## Table of change in volume per atom, distance to the site's neighbours and density of states near the Fermi level for point defects in crystals that contain tantalum

Calculated change in volume per atom, distance to the site's neighbours and density of states near the Fermi level (method PBE, code GPAW 26.7.0) are tabulated for 13 point defects in crystals that contain tantalum.

| crystal | crystal structure | defect | change in volume (%) | mean distance to neighbours (Å) | DOS within 0.4 eV of the Fermi level (states/eV per atom) |
|---|---|---|---|---|---|
| Ta | bcc | 3.12% Mn | -1.15 | 2.77 | 1.223 |
| Ta2Ni | I4/mcm | 25% Co | -0.23 | 2.59 | 0.929 |
| TaNb3Al12 | Pmmm | 8.33% Ge | -0.12 | 2.85 | 0.249 |
| Ta2AsP | Imm2 | 20% Si, −1% biaxial strain in the (001) plane | 0.23 | 2.57 | 0.261 |
| Hf6TaC7 | C2/m | 14.3% B | 1.46 | 2.37 | 0.177 |
| TiTa2NbC4 | P2/m | 25% Hf | 1.50 | 2.26 | 0.319 |
| TaNbC2 | P-6m2 | 25% Hf | 1.69 | 2.34 | 0.722 |
| Hf3TaC4 | R-3m | Cl-doped, cell of 32 atoms | 2.40 | 2.51 | 0.242 |
| TaNbP2 | Imm2 | 25% As | 2.58 | 2.59 | 0.243 |
| TiTaNbC3 | P3m1 | Pb-doped, cell of 24 atoms | 3.34 | 2.35 | 0.365 |
| Ta3Nb3Ga4 | Amm2 | 25% Sn | 4.38 | 2.81 | 0.402 |
| TaB2 | P6/mmm | 12.5% P, +0.75% biaxial strain in the (0001) plane | 5.02 | 1.91 | 0.393 |
| TaW2CN2 | Cm | 25% P | 7.84 | 2.35 | 0.283 |

The highest density of states near the Fermi level belongs to Ta with 3.12% Mn and the lowest density of states near the Fermi level to Hf6TaC7 with 14.3% B. In this set, knowing the density of states near the Fermi level gives no useful indication of the change in volume per atom.